The table lists ionisation energy and band gap for 9 films that contain sulfur, calculated with MS2 in GPAW. Before the calculations, each structure was relaxed with PBEsol.

```
crystal          crystal structure                     film  ionisation energy (eV)  band gap (eV)
Na4Ag2S3(111)                    –  11 Å, Ag at the surface                   5.371          0.998
RbAuS(100)                       –  10 Å, Au at the surface                   4.314          2.240
Rb3Tl2AuS3(100)                  –  10 Å, Tl at the surface                   4.614          0.233
GeS2(110)                    I-42d                    9.8 Å                   6.881          2.361
Ti3S2O4(001)                     –    7 Å, S at the surface                   7.103          1.369
CdZnS2(11-20)                 P3m1                    7.9 Å                   6.297          2.535
Na2S(111)                        –  11 Å, Na at the surface                   4.170          2.891
PbS(110)                 rock salt                   12.5 Å                   4.597          1.135
InCuSeS(11-20)                P3m1                    4.0 Å                   5.075          1.175
```

Of the crystals listed, Na2S(111) has the largest band gap (2.891 eV) and Rb3Tl2AuS3(100) the smallest band gap (0.233 eV). The ionisation energy varies without clear regard to the band gap.